**Sheets that contain sulfur, calculated energy above the bulk and layer spacing**

The table below lists the energy above the bulk and layer spacing of 17 sheets that contain sulfur, calculated with MACE-MPA-0+D3(BJ) in MACE 0.3.16.

\begin{tabular}{lrrr}
\hline
crystal & form & energy above the bulk (J/m²) & layer spacing (Å) \\
\hline
ZnIn2S4 & 2 layers & 0.50 & 12.19 \\
Sn3Se5S & 2 layers & 0.38 & 6.00 \\
Au2SO4 & 2 layers & 0.24 & 4.87 \\
WMoS4 & 3 layers & 0.52 & 6.20 \\
Nb2SeS3Br4 & 3 layers & 0.38 & 6.31 \\
WMo3Se4S4 & 2 layers & 0.54 & 6.26 \\
MoTeS & 3 layers & 0.53 & 6.82 \\
Sb2S3 & 3 layers & 0.32 & 8.97 \\
Bi4Se3S3 & 2 layers & 0.34 & 9.38 \\
NbSeSBr2 & 2 layers & 0.36 & 6.34 \\
SiSeS & 2 layers & 0.37 & 5.96 \\
GaS & 4 layers & 0.33 & 7.93 \\
Bi2Se2S & 3 layers & 0.37 & 9.40 \\
TiS5 & 2 layers & 0.37 & 6.54 \\
Bi2Sb2Te4SeS & 3 layers & 0.45 & 9.76 \\
Ga2SeS & 3 layers & 0.33 & 8.04 \\
Cu2Bi2SeSO2 & 2 layers & 2.29 & 8.49 \\
\hline
\end{tabular}

Across the table, the layer spacing gave no clear indication of the energy above the bulk. For the 4 crystals that contain bismuth, the mean energy above the bulk came to 0.86 J/m², compared with 0.40 J/m² for the others. The energy above the bulk ranged from 0.24 J/m² for Au2SO4 to 2.29 J/m² for Cu2Bi2SeSO2.